## Crystals of space group I4_1/amd that contain oxygen: Debye temperature, elastic constant C44, shear modulus and elastic constant C33

This section collects Debye temperature, elastic constant C44, shear modulus and elastic constant C33 for 6 crystals of space group I4_1/amd that contain oxygen. All values are my own SevenNet-l3i5 results from SevenNet 0.13.0.

| crystal | elastic Debye temperature (K) | C44 (GPa) | shear modulus (GPa) | C33 (GPa) |
|---|---|---|---|---|
| BSbO4 | 697.5 | 121.01 | 115.6 | 575 |
| YPO4 | 537.3 | 66.18 | 57.3 | 340 |
| CeNO4 | 344.1 | 44.96 | 27.7 | 260 |
| HfGeO4 | 504.3 | 83.86 | 87.8 | 434 |
| YAsO4 | 468.8 | 56.17 | 52.2 | 296 |
| ZnCuO2 | 379.1 | 65.61 | 39.5 | 173 |

As a rule, a higher Debye temperature goes with a higher shear modulus in this table, with some exceptions. The tendency does not hold for YPO4 and HfGeO4. Although YPO4 has the higher Debye temperature, 537.3 K compared with 504.3 K, its shear modulus of 57.3 GPa is lower than the 87.8 GPa of HfGeO4. Of all entries, BSbO4 shows the highest Debye temperature (697.5 K) and CeNO4 the lowest (344.1 K).